Table of band gaps for crystals that contain selenium

This log entry collects the band gaps of 6 crystals that contain selenium, calculated at the LDA level in FLEUR. Relaxation of the structures was done separately, with r2SCAN, ahead of these runs. Unlike the other columns, the mean atomic mass was not obtained from the calculations. It follows from the formula.

```json
[
  {"crystal": "SrIn2Se4", "structure": "Cccm", "mean atomic mass (u)": 90.45, "band gap (eV)": 1.52},
  {"crystal": "Pb2SeS", "structure": "R-3m", "mean atomic mass (u)": 131.36, "band gap (eV)": 0.28},
  {"crystal": "Sn4Se3S5", "structure": "R3m", "mean atomic mass (u)": 72.67, "band gap (eV)": 0.51},
  {"crystal": "Sn2TeSe", "structure": "P4/mmm", "mean atomic mass (u)": 111.00, "band gap (eV)": 0.00},
  {"crystal": "PbSe", "structure": "NiAs type", "mean atomic mass (u)": 143.09, "band gap (eV)": 0.00},
  {"crystal": "Zn2AlAgSe4", "structure": "I-42m", "mean atomic mass (u)": 72.69, "band gap (eV)": 0.89}
]
```

As a rule, though with exceptions, the mean atomic mass is lower in crystals whose band gap is larger. Not every pair follows the tendency. The band gap of SrIn2Se4 is larger than that of Sn4Se3S5 (1.52 eV versus 0.51 eV), while its mean atomic mass of 90.45 u is higher than the 72.67 u of Sn4Se3S5.